The table gives Fermi velocity and density of states near the Fermi level for 7 crystals that contain titanium, calculated with optB88-vdW in VASP 6.6.1. The structures used here were relaxed in advance at the PBEsol level. The mean atomic mass comes from the formula, not from the calculations.

```
crystal,structure,mean Fermi velocity (×10⁵ m/s),DOS within 0.2 eV of the Fermi level (states/eV per atom),mean atomic mass (u)
TiMoN2,P-6m2,2.067,0.34,43
TiAlCoRh,P4mm,2.610,0.64,59
TiAlN2,P-4m2,2.978,0.57,26
TiCo,CsCl type,3.174,1.19,53
TiTa,Cmmm,3.703,1.72,114
TiNbSi2,Immm,5.250,0.49,49
TiNbCN,R3m,6.256,0.34,42
```

Taking the 3 crystals that contain nitrogen, the density of states near the Fermi level averages 0.42 states/eV per atom, against 1.01 states/eV per atom for the remainder. A higher density of states near the Fermi level tends to go with a higher mean atomic mass, though not in every case. TiAlN2 goes against this. Its density of states near the Fermi level is higher than that of TiMoN2 (0.57 states/eV per atom against 0.34 states/eV per atom), yet its mean atomic mass is lower (26 u against 43 u).